## The elastic constant C44, elastic constant C33 and shear modulus of crystals that contain bismuth from calculation

For each of 20 crystals that contain bismuth, we calculated the elastic constant C44, elastic constant C33 and shear modulus with PBEsol, using GPAW 26.7.0, and the results are collected in the table below.

| crystal | structure | C44 (GPa) | C33 (GPa) | shear modulus (GPa) |
|---|---|---|---|---|
| K4CdBi2 | R-3m | 2.63 | 28.63 | 5 |
| K5Sr2Bi3 | I4/mmm | 10.29 | 23.25 | 10 |
| KCdBi | P4/nmm | 7.82 | 31.20 | 11 |
| KZnBi | P4/nmm | 8.19 | 29.40 | 11 |
| CaPbBi2 | P4/mmm | 19.62 | 59.78 | 11 |
| BBiO4 | I-4 | 15.32 | 29.35 | 12 |
| KSnBi | P6_3mc | 12.60 | 27.81 | 12 |
| RbBiTe2 | P6_3/mmc | 17.41 | 45.65 | 15 |
| Cs2CuBiF6 | P4/mmm | 11.75 | 20.38 | 15 |
| AgBiO2 | R-3m | 7.74 | 200.38 | 18 |
| CsBi | P4/mmm | 21.01 | 63.84 | 20 |
| PdBi2 | I4/mmm | 18.00 | 80.02 | 20 |
| AlGa2Bi3 | I-4m2 | 27.05 | 62.42 | 21 |
| BiSb | R3m | 24.02 | 47.83 | 22 |
| BaMg2Bi2 | P-3m1 | 25.54 | 60.58 | 23 |
| InBiTe2 | R-3m | 42.11 | 49.20 | 23 |
| Al3Bi2As | P3m1 | 23.00 | 98.95 | 25 |
| BaAgBi | P6_3/mmc | 24.33 | 45.49 | 25 |
| CaMg2BiAs | P3m1 | 33.29 | 73.33 | 29 |
| NiBi | NiAs type | 56.34 | 160.74 | 45 |

The elastic constant C33 ranges from 20.38 GPa for Cs2CuBiF6 up to 200.38 GPa for AgBiO2. Crystals with a higher elastic constant C33 tend to have a higher shear modulus as well, although the trend is not strict. Not every pair follows this pattern. Compare AgBiO2 and BaAgBi: AgBiO2 has the higher elastic constant C33, 200.38 GPa to 45.49 GPa, and still its shear modulus, 18 GPa, is lower than the 25 GPa of BaAgBi.